Table of crystals of three elements with mean nearest-neighbour distance, density and minimum direct gap

For 11 crystals of three elements I calculated the mean nearest-neighbour distance, density and minimum direct gap with PBEsol, using VASP, and collected the results in the table below.

| crystal | structure | mean nearest-neighbour distance (Å) | density (g/cm³) | minimum direct gap (eV) |
|---|---|---|---|---|
| NaHO | R3m | 1.393 | 2.220 | 3.38 |
| K3SbCl6 | Fm-3m | 2.907 | 2.222 | 3.26 |
| CaSO4 | P6_222 | 1.632 | 2.573 | 5.84 |
| LiMgAs | Pnma | 2.640 | 3.005 | 1.26 |
| SrPH | R3m | 1.860 | 3.307 | 1.53 |
| AlAgS2 | P-4m2 | 2.332 | 3.998 | 1.45 |
| Y2AlN3 | P6_3mc | 2.064 | 4.462 | 2.29 |
| ThK2F6 | P-62m | 2.397 | 4.987 | 6.69 |
| ZnSn2O5 | Cmcm | 2.015 | 6.028 | 1.11 |
| ZrSn3C4 | P-43m | 2.182 | 6.400 | 2.11 |
| InAg7O4 | P2/m | 2.082 | 7.334 | 0.89 |

Sorting by density doesn't put the mean nearest-neighbour distance values in any recognisable order for this table.